Crystals of four elements, calculated mean nearest-neighbour distance, minimum direct gap and density

For 13 crystals of four elements, mean nearest-neighbour distance, minimum direct gap and density were calculated with PBEsol, using VASP.

```
crystal	structure	mean nearest-neighbour distance (Å)	minimum direct gap (eV)	density (g/cm³)
Sc2PbB2O7	R32	1.607	4.3	3.58
Na3CaLuSe4	P-43m	2.757	2.5	3.75
SiGe2SnO8	C2	1.719	2.9	3.80
KLaMg2O4	P4/mmm	2.193	1.2	4.16
Mg2Al3InO8	Cm	1.909	3.1	4.22
Mg3Cd3Se5S	P3m1	2.562	1.2	4.36
MgZn2SnO4	P-42m	2.034	0.9	5.21
Zn2CdSnO4	Imm2	2.048	1.1	5.56
Zn3HgPbS5	R3m	2.403	1.0	5.57
K2TaNbO6	P4mm	2.121	1.8	5.84
Al3Ga3WO12	R3	1.892	3.1	6.09
LuAl2GaO6	R3	1.924	4.0	6.63
Hg3PbTe2Se2	Cm	2.711	0.4	7.66
```

The minimum direct gap and the mean nearest-neighbour distance tend to move in opposite directions: a larger minimum direct gap mostly comes with a smaller mean nearest-neighbour distance. The trend fails for Na3CaLuSe4 against MgZn2SnO4. Minimum direct gap: 2.5 eV and 0.9 eV. Mean nearest-neighbour distance: 2.757 Å and 2.034 Å. So Na3CaLuSe4 has the larger minimum direct gap, yet its mean nearest-neighbour distance is larger. LuAl2GaO6 is also an exception. Its minimum direct gap is larger than that of SiGe2SnO8 (4.0 eV against 2.9 eV), yet its mean nearest-neighbour distance is larger (1.924 Å against 1.719 Å).